Table of minimum direct gap, minimum optical phonon frequency and maximum zone-centre phonon frequency without LO shift for crystals that contain antimony

Below are the minimum direct gap, minimum optical phonon frequency and maximum zone-centre phonon frequency without LO shift of 10 crystals that contain antimony. Each value was computed with PBEsol in Quantum ESPRESSO 7.5.

\begin{tabular}{lrrr}
\hline
crystal & minimum direct gap (eV) & min. optical phonon at Γ (cm⁻¹) & max. phonon at Γ, no LO shift (cm⁻¹) \\
\hline
B3SbP2 (Imm2) & 0.725 & 173 & 791 \\
K2SrSb2O7 (I4/mmm) & 0.978 & 94 & 728 \\
Al3Sb2P (I-4m2) & 0.794 & 59 & 381 \\
AlIn2SbP2 (I-4m2) & 0.377 & 42 & 379 \\
Ca4SbAsO (I4mm) & 1.228 & 88 & 378 \\
Al2GaSb2As (I-4m2) & 0.385 & 55 & 345 \\
Al2In2Sb3As (Pmm2) & 0.308 & 39 & 322 \\
InAlSb2 (I-42d) & 0.556 & 44 & 311 \\
Na3Sb (Fm-3m) & 0.489 & 85 & 165 \\
Rb3Sb (Fm-3m) & 0.742 & 45 & 82 \\
\hline
\end{tabular}

The minimum direct gap is largest for Ca4SbAsO (1.228 eV) and smallest for Al2In2Sb3As (0.308 eV). There is a general tendency for the minimum optical phonon frequency to be higher where the minimum direct gap is larger. Compare Rb3Sb (minimum direct gap 0.742 eV, minimum optical phonon frequency 45 cm⁻¹) with Na3Sb (minimum direct gap 0.489 eV, minimum optical phonon frequency 85 cm⁻¹). The minimum direct gap is larger for Rb3Sb, but the minimum optical phonon frequency is lower, contrary to the tendency. Among the 3 crystals that contain indium, the minimum direct gap averages 0.414 eV, and among the others it averages 0.763 eV. Whether every crystal listed here can actually be made is not settled by such calculations, and some are known only on paper.